## Basal-plane Drude plasma energy, basal-plane phonon-limited resistivity at 300 K and electron mean free path at 300 K of crystals that contain niobium

Calculations with PBEsol in the unnamed plane-wave code give the basal-plane Drude plasma energy, basal-plane phonon-limited resistivity at 300 K and electron mean free path at 300 K of 13 crystals that contain niobium, collected in the table below.

```
crystal   structure  basal-plane Drude plasma energy (eV)  basal-plane phonon-limited resistivity at 300 K (μΩ cm)  electron mean free path at 300 K (nm)
NbGeSb       P4/nmm                                  2.27                                                       32                                     13
Ta2NbN3       P-62m                                  3.20                                                       13                                     28
TaNbC2        P-3m1                                  4.35                                                       39                                      4
Nb2MoN3       P-6m2                                  4.35                                                       39                                      4
TiNbPtRu       P4mm                                  4.46                                                       24                                     11
Nb3AlRu2     P4/mmm                                  5.01                                                       32                                      4
NbRh      NiAs type                                  5.40                                                       33                                      3
NbAl2Ir      P4/mmm                                  6.08                                                       16                                      6
NbPtRu2      P4/mmm                                  6.26                                                       11                                      9
NbS       NiAs type                                  6.40                                                       35                                      2
TaNbCN          R3m                                  7.99                                                       17                                      4
NbMo2     CdI2 type                                  8.09                                                        4                                     17
NbRe2        I4/mmm                                  8.29                                                       14                                      4
```

Where the basal-plane phonon-limited resistivity at 300 K is higher, the electron mean free path at 300 K is mostly shorter. The tendency has exceptions, among them NbGeSb and NbRe2. Although the basal-plane phonon-limited resistivity at 300 K of NbGeSb is higher, at 32 μΩ cm against 14 μΩ cm, its electron mean free path at 300 K is longer: 13 nm against 4 nm.